# Overview of volume per atom, density and maximum atomic spin moment for crystals of three elements

I've put the volume per atom, density and maximum atomic spin moment of 6 crystals of three elements into the table below. The figures come from r2SCAN calculations run in VASP. I worked out the mean atomic mass from each formula, so it isn't a product of the calculations.

| crystal | volume per atom (Å³) | mean atomic mass (u) | density (g/cm³) | max. spin moment of an atom (μB) |
|---|---|---|---|---|
| RbNiI3 (P6_3/mmc) | 37.272 | 104.97 | 4.68 | 1.41 |
| In2Co3Bi2 (C2/m) | 19.643 | 117.77 | 9.96 | 1.72 |
| MnRhAs (P-62m) | 15.060 | 77.59 | 8.56 | 3.96 |
| Sm3InN (Pm-3m) | 25.026 | 115.98 | 7.70 | 5.25 |
| Gd2CuO4 (I4/mmm) | 12.772 | 63.15 | 8.21 | 6.75 |
| GdInO3 (P-3m1) | 13.222 | 64.01 | 8.04 | 6.75 |

Of all the crystals here, RbNiI3 has the largest volume per atom (37.272 Å³) and Gd2CuO4 the smallest (12.772 Å³). On the whole, crystals with a larger maximum atomic spin moment have a smaller volume per atom, though not without exceptions. Take Sm3InN and In2Co3Bi2, which do not fit: the maximum atomic spin moment of Sm3InN is larger (5.25 μB, against 1.72 μB for In2Co3Bi2), whilst its volume per atom is larger (25.026 Å³, against 19.643 Å³).